**Calculated work function and density of states near the Fermi level for films with (10-11) faces**

For 7 films with (10-11) faces, we calculated the work function and density of states near the Fermi level with LDA, using VASP. The results are collected in the following table. The atomic positions and cell shapes were relaxed with r2SCAN first.

| crystal | crystal structure | film | work function (eV) | DOS within 0.2 eV of the Fermi level (states/eV per atom) |
|---|---|---|---|---|
| AlB2(10-11) | P6/mmm | 18.3 Å | 4.56 | 0.098 |
| Ag3Au2(10-11) | R-3m | 9.9 Å | 4.99 | 0.313 |
| Sb3Te2(10-11) | R-3m | 10.9 Å | 4.96 | 0.348 |
| VB2(10-11) | P6/mmm | 15.6 Å | 5.03 | 0.386 |
| Ba2N(10-11) | R-3m | 6.7 Å | 2.29 | 0.538 |
| Ru(10-11) | hcp | 10.2 Å | 5.30 | 1.070 |
| Ti(10-11) | hcp | 11.0 Å | 4.19 | 1.745 |

Looking at the work function column, the values range from 2.29 eV for Ba2N(10-11) up to 5.30 eV for Ru(10-11). For these crystals, the density of states near the Fermi level and the work function appear to be unrelated.